### Calculated densities of states near the Fermi level of crystals of three elements

The table lists the densities of states near the Fermi level of 8 crystals of three elements, calculated with LDA in Elk 10.4.9. All structures used here had previously been relaxed with PBE+D3(BJ). The mean atomic mass is not a result of the calculations. It follows directly from the chemical formula.

```
crystal,structure,DOS within 0.2 eV of the Fermi level (states/eV per atom),mean atomic mass (u)
NbPCl,P3m1,0.8,53.11
ZrReS4,P-6m2,0.6,67.61
NbSbCl,R3m,0.5,83.37
TaSnS4,P-6m2,0.5,71.32
NbMoSe4,P-6m2,0.5,84.12
TaSnSe4,P-3m1,0.3,102.59
SnPI,P3m1,0.2,92.19
PtPbS4,P-3m1,0.2,88.42
```

Of the crystals in the table, 3 contain niobium. Their mean density of states near the Fermi level is 0.6 states/eV per atom, while that of the others is 0.4 states/eV per atom. A higher density of states near the Fermi level usually goes together with a lower mean atomic mass in this table. One exception is TaSnSe4. Its density of states near the Fermi level is higher than that of PtPbS4 (0.3 states/eV per atom against 0.2 states/eV per atom), but its mean atomic mass, 102.59 u, is higher than that of PtPbS4, 88.42 u.